GPAW was used to calculate minimum direct gap, electron affinity and ionisation energy at the HSE06@PBE level for 14 films that contain tellurium, and the table reports the values obtained. The crystal structures were relaxed beforehand with PBEsol.

| crystal | crystal structure | film | minimum direct gap (eV) | electron affinity (eV) | ionisation energy (eV) |
|---|---|---|---|---|---|
| Ge3Sn3Te3SeS2(010) | Cm | 6.2 Å | 0.94 | 3.8 | 4.71 |
| Sn2PbTe2Se(11-20) | P3m1 | 8.8 Å | 1.12 | 3.7 | 4.72 |
| Mg2HgTe2Se(100) | Imm2 | 9.0 Å | 2.24 | 3.7 | 5.91 |
| Pb6TeSe2S3(100) | C2/m | 19.2 Å | 0.61 | 4.0 | 4.58 |
| CdTe(10-10) | wurtzite | 15.9 Å | 1.85 | 3.8 | 5.65 |
| MgCdTeS(11-20) | – | 8 Å, Te at the surface | 2.09 | 3.4 | 5.50 |
| TlBiTeSe(11-20) | R3m | 8.7 Å | 1.51 | 3.5 | 4.81 |
| Zn3Te2Se(11-20) | P3m1 | 6.3 Å | 2.67 | 3.5 | 5.88 |
| ZnTe(10-10) | wurtzite | 14.8 Å | 2.48 | 3.1 | 5.59 |
| NaLiGa2Te4(100) | I-4 | 16.9 Å | 2.28 | 3.5 | 5.81 |
| AlInTeC(11-20) | R3m | 5.8 Å | 1.13 | 4.1 | 5.15 |
| Zn5Te4Se(100) | I-4 | 9.5 Å | 2.17 | 3.6 | 5.75 |
| HgTe(10-10) | P3_121 | 6.5 Å | 1.26 | 4.1 | 5.12 |
| ZnCdTeS(110) | – | 9 Å, S at the surface | 1.80 | 4.2 | 5.97 |

Electron affinity ranges from 3.1 eV for ZnTe(10-10) to 4.2 eV for ZnCdTeS(110). Electron affinity and minimum direct gap tend to move in opposite directions in this table. The tendency does not hold for ZnCdTeS(110) compared with Ge3Sn3Te3SeS2(010). Although the electron affinity of ZnCdTeS(110) is larger (4.2 eV against 3.8 eV), its minimum direct gap, 1.80 eV, is larger than the 0.94 eV of Ge3Sn3Te3SeS2(010). Another exception occurs for Mg2HgTe2Se(100) relative to TlBiTeSe(11-20). Electron affinity: 3.7 eV for Mg2HgTe2Se(100), 3.5 eV for TlBiTeSe(11-20), so the electron affinity of Mg2HgTe2Se(100) is larger. Minimum direct gap: 2.24 eV for Mg2HgTe2Se(100), 1.51 eV for TlBiTeSe(11-20), so the minimum direct gap of Mg2HgTe2Se(100) is larger.